Calculations with PET-OMat-S, run in UPET, provide the minimum optical phonon frequency, bulk modulus, Young's modulus and maximum zone-centre phonon frequency without LO shift of the 14 crystals that contain tellurium listed below.

<table>
<tr><th>crystal</th><th>min. optical phonon at Γ (cm⁻¹)</th><th>bulk modulus (GPa)</th><th>Young's modulus (GPa)</th><th>max. phonon at Γ, no LO shift (cm⁻¹)</th></tr>
<tr><td>Li3NbTe2S2 (Cmm2)</td><td>45</td><td>23.1</td><td>19.86</td><td>404.5</td></tr>
<tr><td>K2BiSbTe4 (C2/m)</td><td>43</td><td>24.8</td><td>36.64</td><td>138.5</td></tr>
<tr><td>Ge6Te5Se (Cm)</td><td>34</td><td>29.5</td><td>46.67</td><td>184.9</td></tr>
<tr><td>Mg3Hg3Te5Se (P3m1)</td><td>16</td><td>34.9</td><td>34.78</td><td>252.7</td></tr>
<tr><td>Mn5HgTe4Se2 (P3m1)</td><td>18</td><td>35.0</td><td>28.77</td><td>213.2</td></tr>
<tr><td>Mn2TeSe (P3m1)</td><td>42</td><td>35.4</td><td>31.17</td><td>203.9</td></tr>
<tr><td>Mg4Cd4Te7Se (P3m1)</td><td>31</td><td>35.5</td><td>34.28</td><td>258.0</td></tr>
<tr><td>Mg3Zn2Cd3Te8 (Pm)</td><td>24</td><td>35.6</td><td>37.09</td><td>261.8</td></tr>
<tr><td>MgCd2Te2Se (P3m1)</td><td>27</td><td>36.5</td><td>37.04</td><td>240.7</td></tr>
<tr><td>MgCd5Te4Se2 (P3m1)</td><td>19</td><td>36.9</td><td>35.54</td><td>258.9</td></tr>
<tr><td>Zn5FeTe6 (P3m1)</td><td>22</td><td>41.7</td><td>47.96</td><td>189.7</td></tr>
<tr><td>Hg5Te2S3 (I-4m2)</td><td>16</td><td>42.1</td><td>38.61</td><td>225.3</td></tr>
<tr><td>Ge8Te4SeS3 (R-3m)</td><td>-119</td><td>43.9</td><td>69.99</td><td>170.4</td></tr>
<tr><td>WTeO6 (P4/mmm)</td><td>53</td><td>182.0</td><td>317.36</td><td>895.0</td></tr>
</table>

The bulk modulus is highest for WTeO6, with 182.0 GPa, and lowest for Li3NbTe2S2, with 23.1 GPa. A higher bulk modulus is usually accompanied by a higher Young's modulus in this table. An exception is MgCd5Te4Se2 compared with Ge6Te5Se. Its bulk modulus is higher: 36.9 GPa versus 29.5 GPa. Its Young's modulus is lower: 35.54 GPa versus 46.67 GPa.

Imaginary frequencies are listed in the table as negative numbers by convention, and their presence shows that the structure, as considered here, is not stable.